**Table of band gaps for crystals that contain zinc**

In GPAW, we ran HSE06@PBE calculations on 10 crystals that contain zinc. The table holds the resulting band gaps. Note the two steps: the structures were relaxed with PBEsol, and the properties were calculated afterwards with a different method. The mean atomic mass follows from the formula of each crystal, so it is not a calculated result.

```
crystal,structure,band gap (eV),mean atomic mass (u)
ZnCdC2O6,R-3,5.27,30
LiZnP,half-Heusler,1.94,34
Zn2SeS,Cm,2.78,60
CaZnO2,I4_1/amd,4.18,34
MgZn2Ga2O6,R3m,3.03,36
CaZn2O3,P3m1,2.94,36
Mg4ZnO5,C2/m,5.41,24
Mg3ZnSe4,Cmmm,1.20,57
Mg3ZnO4,Pmmm,4.90,25
CaZnO2,C2/m,4.14,34
```

In most cases, the crystals whose mean atomic mass is higher are those whose band gap is smaller. Not every pair fits. Take MgZn2Ga2O6 (mean atomic mass 36 u, band gap 3.03 eV) and LiZnP (mean atomic mass 34 u, band gap 1.94 eV): MgZn2Ga2O6 has the higher mean atomic mass, yet its band gap is larger. With 5.41 eV, the band gap of Mg4ZnO5 is the largest in this table. The band gap of Mg3ZnSe4, 1.20 eV, is the smallest. Among the crystals in the table, 7 contain oxygen. Their mean band gap is 4.27 eV, compared with 1.97 eV for all others.